### Calculated density and volume per atom of crystals of space group P-3m1

VASP 6.6.1 was used with PBE to calculate the density and volume per atom of the 6 crystals of space group P-3m1 tabulated below. Unlike the other columns, the mean atomic mass comes straight from the composition and involves no calculation of the crystal.

```
crystal  mean atomic mass (u)  density (g/cm³)  volume per atom (Å³)
Si2P                       29             2.29                  21.0
CsSi3                      54             3.31                  27.2
GaHgP2                     83             7.13                  19.4
BiS7                       54             3.64                  24.7
Mo2H3                      39             8.29                   7.8
Sr2V                       75             3.18                  39.4
```

- The largest volume per atom in the table belongs to Sr2V (39.4 Å³), and the smallest to Mo2H3 (7.8 Å³).
- There is a broad tendency for a larger volume per atom to go with a lower density.
- The trend does not hold for CsSi3 and Si2P. Although CsSi3 has the larger volume per atom of the two (27.2 Å³ versus 21.0 Å³), its density of 3.31 g/cm³ is higher than that of Si2P (2.29 g/cm³).
- The mean atomic mass of CsSi3 is 54 u, compared with 29 u for Si2P. That difference outweighs the larger volume per atom of CsSi3, which is why CsSi3 ends up the denser of the two.

PBE usually gives volumes slightly larger than measured, and so densities slightly too low.